Calculated density, band gap and volume per atom for crystals that contain selenium

The table lists density, band gap and volume per atom for 8 crystals that contain selenium. All values were calculated with SCAN in GPAW.

| crystal | density (g/cm³) | band gap (eV) | volume per atom (Å³) |
|---|---|---|---|
| RbNaSe (half-Heusler) | 2.91 | 2.246 | 35.64 |
| K3SeF (Pm-3m) | 2.75 | 2.992 | 26.03 |
| ZnHgSe2 (P-4m2) | 6.87 | 0.286 | 25.61 |
| CsGaSeO (Pmm2) | 4.86 | 0.000 | 25.41 |
| Mg2SeS (P-4m2) | 2.72 | 3.464 | 24.33 |
| Cr2CdSe4 (spinel) | 5.65 | 0.864 | 22.34 |
| Li2Se (antifluorite) | 2.86 | 3.456 | 17.95 |
| Hf2Si2SeS (P4mm) | 8.41 | 0.000 | 17.25 |

A larger band gap mostly goes with a lower density in this table. Compare ZnHgSe2 with CsGaSeO. ZnHgSe2 has the larger band gap (0.286 eV against 0.000 eV), but its density is higher (6.87 g/cm³ against 4.86 g/cm³).